## Electron affinity, ionisation energy and minimum direct gap across films that contain magnesium

Below are calculated values of the electron affinity, ionisation energy and minimum direct gap for 6 films that contain magnesium. The method throughout was rev-vdW-DF2, run in VASP. These runs used structures relaxed previously with PBE.

```
crystal          crystal structure                    film  electron affinity (eV)  ionisation energy (eV)  minimum direct gap (eV)
MgTiO3(0001)                     –  9 Å, Ti at the surface                    2.49                   4.589                    2.188
MgH2(001)                   rutile                  12.0 Å                    2.19                   5.622                    3.920
Mg2GeSe3(11-20)              P-3m1                   3.9 Å                    3.76                   5.814                    2.050
Mg2TiSnO6(0001)                  –  9 Å, Sn at the surface                    3.98                   5.949                    1.964
Mg2TiGeO6(0001)                  –  9 Å, Ge at the surface                    4.09                   7.468                    3.431
Mg2TiSiO6(0001)                  –  9 Å, Si at the surface                    4.09                   7.484                    3.393
```

The minimum direct gap is largest for MgH2(001) (3.920 eV) and smallest for Mg2TiSnO6(0001) (1.964 eV). No obvious pattern links the electron affinity of these crystals to their minimum direct gap.